**Mean nearest-neighbour distance and density of crystals of space group R-3c**

Below are 7 crystals of space group R-3c. Their mean nearest-neighbour distance and density come from calculations with SevenNet-0 in SevenNet. The column with the mean atomic mass needs no calculation. The formula is enough to find it.

```
crystal    mean nearest-neighbour distance (Å)  mean atomic mass (u)  density (g/cm³)
KBe2BO3F2                                1.610                    17            2.309
Al2O3                                    1.874                    20            3.867
CaNbO3                                   2.119                    36            4.692
Ga2O3                                    1.951                    37            6.193
LaCrO3                                   2.089                    48            6.488
In2O3                                    2.159                    56            6.939
Tl2O3                                    2.248                    91           10.069
```

The mean nearest-neighbour distance and the density tend to rise together. A crystal with a larger mean nearest-neighbour distance usually has a higher density too. The trend does not hold for CaNbO3 and Ga2O3. CaNbO3 has a mean nearest-neighbour distance of 2.119 Å and Ga2O3 one of 1.951 Å. Still, the density of CaNbO3 is lower: 4.692 g/cm³ against 6.193 g/cm³.